### Computed elastic constant C33, minimum optical phonon frequency and elastic constant C44 for crystals of space group P3m1

Here we have 9 crystals of space group P3m1, and for each one the table lists the elastic constant C33, minimum optical phonon frequency and elastic constant C44, all calculated with GFN1-xTB in tblite.

| crystal | C33 (GPa) | min. optical phonon at Γ (cm⁻¹) | C44 (GPa) |
|---|---|---|---|
| NbWMo2S8 | 89.73 | 12 | 4 |
| ZrW3Se5S3 | 78.28 | 14 | 11 |
| Al6SbP5 | 142.92 | 20 | 18 |
| Ge7Pb | 109.26 | 28 | 21 |
| Ga2InBAs4 | 165.33 | 26 | 23 |
| Al4Ga2As5P | 129.40 | 33 | 24 |
| Ga2In3AsN6 | 135.53 | 37 | 26 |
| Al3BAs2P2 | 179.21 | 50 | 28 |
| Ga2InP3 | 138.57 | 51 | 31 |

If we look down the elastic constant C44 column, Ga2InP3 has the highest elastic constant C44, 31 GPa, while NbWMo2S8 has the lowest elastic constant C44, 4 GPa. On the whole, elastic constant C44 and minimum optical phonon frequency go up together, in the sense that crystals whose elastic constant C44 is higher mostly have a higher minimum optical phonon frequency. One exception is Ga2InBAs4 against Ge7Pb: Ga2InBAs4 has the higher elastic constant C44 (23 GPa against 21 GPa), yet its minimum optical phonon frequency is lower, 26 cm⁻¹ against 28 cm⁻¹. If we take just the 4 crystals that contain gallium, their elastic constant C44 averages 26 GPa, against 16 GPa for the other crystals. These are calculations, so they do not show whether every crystal here can be made. A few exist only on paper.